Crystals that contain thallium: minimum direct gap, density and volume per atom

The table lists minimum direct gap, density and volume per atom for 9 crystals that contain thallium, calculated with r2SCAN in GPAW 26.7.0. The mean atomic mass is not a calculated result. It follows from the formula.

| crystal | structure | mean atomic mass (u) | minimum direct gap (eV) | density (g/cm³) | volume per atom (Å³) |
|---|---|---|---|---|---|
| Tl3BiSe3 | R3m | 151.29 | 1.214 | 7.892 | 31.832 |
| TaTl3S4 | I-43m | 115.29 | 2.919 | 6.619 | 28.925 |
| TlBS3 | P2_1/c | 62.27 | 2.141 | 4.716 | 21.925 |
| AlInTlAs3 | Cm | 95.16 | 0.171 | 5.859 | 26.970 |
| TlPbI2Br | Pmmm | 149.06 | 1.776 | 5.762 | 42.960 |
| TlBr | CsCl type | 142.14 | 2.272 | 7.418 | 31.820 |
| CsTlCl3 | Fm-3m | 88.73 | 1.811 | 4.251 | 34.658 |
| LuTlSe2 | R-3m | 134.32 | 2.318 | 7.987 | 27.925 |
| CsNaYTlCl6 | F-43m | 66.19 | 4.838 | 3.658 | 30.045 |

The density and the mean atomic mass tend to rise together: a higher density mostly comes with a higher mean atomic mass. An exception: TaTl3S4 has a higher density than TlPbI2Br (6.619 g/cm³ against 5.762 g/cm³), while its mean atomic mass is lower (115.29 u against 149.06 u). The less dense crystal is TlPbI2Br, despite its heavier atoms. Its volume per atom of 42.960 Å³, against 28.925 Å³ for TaTl3S4, outweighs the extra mass. The density barely separates AlInTlAs3 from TlPbI2Br (5.859 g/cm³, 5.762 g/cm³). The mean atomic mass does: 95.16 u for AlInTlAs3, 149.06 u for TlPbI2Br. These results say nothing about whether every listed crystal can be made, and some have never existed outside of paper.